# Crystals that contain silicon and their band gap and effective electron mass

We report the band gap and effective electron mass of 7 crystals that contain silicon. The values were obtained from LAK calculations in VASP. Before these calculations, the structures were relaxed with PBE, which is a different method. The mean atomic mass follows from the formula alone and does not come from the calculations.

```
crystal    structure  band gap (eV)  electron mass (mₑ)  mean atomic mass (u)
SiGePbO6          P2            1.9                 0.6                  44.9
Zn2SiSnN4         Pc            1.9                 0.2                  41.7
SiGe5N8          I-4            2.9                 0.3                  35.9
Mg2SiSnN4         Pc            3.0                 0.3                  31.4
SnSiO4          P2_1            3.1                 0.5                  35.1
Si5GeC6         P31m            3.2                 0.4                  23.8
SiGeO4          Pnc2            4.0                 0.3                  27.5
```

The mean atomic mass mostly decreases as the band gap increases, so a larger band gap usually means a lower mean atomic mass. A departure from this pattern appears for SnSiO4 and Mg2SiSnN4. The band gap is larger for SnSiO4 (3.1 eV) than for Mg2SiSnN4 (3.0 eV), yet the mean atomic mass is higher for SnSiO4 (35.1 u) than for Mg2SiSnN4 (31.4 u). Calculations such as these cannot show whether every crystal in the set can be made. Some are known only on paper.